# Computed change in volume per atom, substitution energy, gap between filled and empty levels and distance to the site's neighbours across sulfur-doped crystals

Here we present change in volume per atom, substitution energy, gap between filled and empty levels and distance to the site's neighbours for 8 sulfur-doped crystals, all calculated with r2SCAN in the unnamed plane-wave code.

| crystal | crystal structure | defect | change in volume (%) | substitution energy (eV) | gap between filled and empty levels (eV) | mean distance to neighbours (Å) |
|---|---|---|---|---|---|---|
| Ba2LaNbO6 | C2/m | S-doped, cell of 40 atoms | 2.849 | 2.944 | 3.3 | 2.492 |
| ZnWO4 | P2/c | S-doped, cell of 24 atoms | 16.138 | 3.591 | 2.8 | 2.237 |
| ScVO4 | I4_1/amd | S-doped, cell of 36 atoms | 3.358 | 4.105 | 2.3 | 2.044 |
| Ta2O5 | Cmmm | S-doped, cell of 42 atoms | 0.278 | 4.106 | 2.1 | 2.389 |
| Si5Ge4Sn | Imm2 | S-doped, cell of 50 atoms | 0.277 | 1.575 | 0.0 | 2.529 |
| ScAlN2 | C2/m | S-doped, cell of 48 atoms | 2.603 | 2.511 | 0.0 | 2.364 |
| GaIn3BiAs3 | Amm2 | S-doped, cell of 32 atoms | 0.643 | 0.048 | 0.0 | 2.695 |
| Sc2GaIn2N5 | R3m | S-doped, cell of 40 atoms | 2.806 | 1.853 | 0.0 | 2.450 |

S-doped Ta2O5 shows the highest substitution energy in the table, at 4.106 eV, while S-doped GaIn3BiAs3 shows the lowest, at 0.048 eV. The distance to the site's neighbours and the substitution energy broadly move in opposite directions: where the distance to the site's neighbours is larger, the substitution energy is mostly lower.

The trend does not hold for S-doped Ta2O5 and S-doped ZnWO4. Although S-doped Ta2O5 has the larger distance to the site's neighbours (2.389 Å versus 2.237 Å), its substitution energy of 4.106 eV is higher than the 3.591 eV of S-doped ZnWO4. On average, the substitution energy is 3.687 eV for the 4 crystals that contain oxygen and 1.497 eV for the others. Defect energies are for neutral defects, with atoms exchanged with the pure elements.